Each of the 13 point defects in crystals that contain tantalum below is given with its maximum gap near the Fermi level and change in volume per atom. These were calculated with r2SCAN+rVV10 in the unnamed plane-wave code.

| crystal | crystal structure | defect | max. gap near the Fermi level (eV) | change in volume (%) |
|---|---|---|---|---|
| Ta2NiO6 | P4_2/mnm | Cu-doped, cell of 36 atoms | 0.9 | 0.2 |
| Ta3N5 | Cmcm | V-doped, cell of 48 atoms | 1.3 | -0.8 |
| TaNbO5 | Pm | N-doped, cell of 28 atoms | 1.3 | -0.1 |
| TaNO | P2_1/c | 4.17% P | 1.6 | 1.6 |
| SrTaNO2 | C2/m | La-doped, cell of 40 atoms | 1.7 | -0.2 |
| TaInO4 | P2/c | Ge-doped, cell of 24 atoms | 2.5 | -1.4 |
| Ta2O5 | Pmmn | 6.25% Sb | 2.8 | -0.2 |
| ScTaPb2O6 | Pmm2 | Bi-doped, cell of 40 atoms | 2.8 | -0.2 |
| LiTaO3 | R3c | Pb-doped, cell of 40 atoms | 3.1 | 1.6 |
| K3TaO8 | I-42m | Cs-doped, cell of 24 atoms | 4.0 | 4.5 |
| Y3TaO7 | Cmcm | Hf-doped, cell of 44 atoms | 4.2 | 0.4 |
| YTaO4 | C2/c | Mg-doped, cell of 24 atoms | 4.5 | -2.0 |
| ScTaO4 | P2/c | Hf-doped, cell of 24 atoms | 4.6 | 0.8 |

Hf-doped ScTaO4 has the largest maximum gap near the Fermi level in the table, 4.6 eV. Cu-doped Ta2NiO6 has the smallest maximum gap near the Fermi level, 0.9 eV. In this table, the maximum gap near the Fermi level does not clearly track the change in volume per atom. The 3 crystals that contain nitrogen have a mean maximum gap near the Fermi level of 1.5 eV. The rest average 3.1 eV.